Films that contain sulfur: calculated band gap, work function, mean nearest-neighbour distance and density of states near the Fermi level

The band gap, work function, mean nearest-neighbour distance and density of states near the Fermi level reported here for 8 films that contain sulfur are calculated values. I obtained them with LDA, as implemented in SIESTA 5.4.2, and list them in the table.

| crystal | crystal structure | film | band gap (eV) | work function (eV) | mean nearest-neighbour distance (Å) | DOS within 0.2 eV of the Fermi level (states/eV per atom) |
|---|---|---|---|---|---|---|
| ZnNiS4(010) | P2_1/c | 8.6 Å | 0.000 | 4.9 | 2.177 | 0.492 |
| BaNiS2(001) | P4/nmm | 8.8 Å | 0.000 | 4.1 | 2.472 | 0.453 |
| NiS(10-10) | NiAs type | 5.9 Å | 0.000 | 5.4 | 2.260 | 0.614 |
| Ni3TeS2(001) | – | 14 Å, Te at the surface | 0.000 | 4.2 | 2.281 | 0.701 |
| TiS(11-20) | WC type | 9.7 Å | 0.000 | 3.6 | 2.405 | 0.893 |
| Ni3S2(0001) | R32 | 7.0 Å | 0.000 | 5.4 | 2.176 | 1.052 |
| Cr3Te2S(10-10) | – | 10 Å, S at the surface | 0.000 | 4.7 | 2.651 | 0.721 |
| ScS(001) | rock salt | 12.9 Å | 0.000 | 3.1 | 2.503 | 0.502 |

Of the crystals in the table, Cr3Te2S(10-10) has the largest mean nearest-neighbour distance, 2.651 Å, and Ni3S2(0001) has the smallest, 2.176 Å. The mean nearest-neighbour distance and the work function broadly run against each other in this table. A larger mean nearest-neighbour distance usually comes with a smaller work function. The trend breaks down for Cr3Te2S(10-10) relative to TiS(11-20). Its mean nearest-neighbour distance is larger, at 2.651 Å against 2.405 Å, but its work function is larger, at 4.7 eV against 3.6 eV.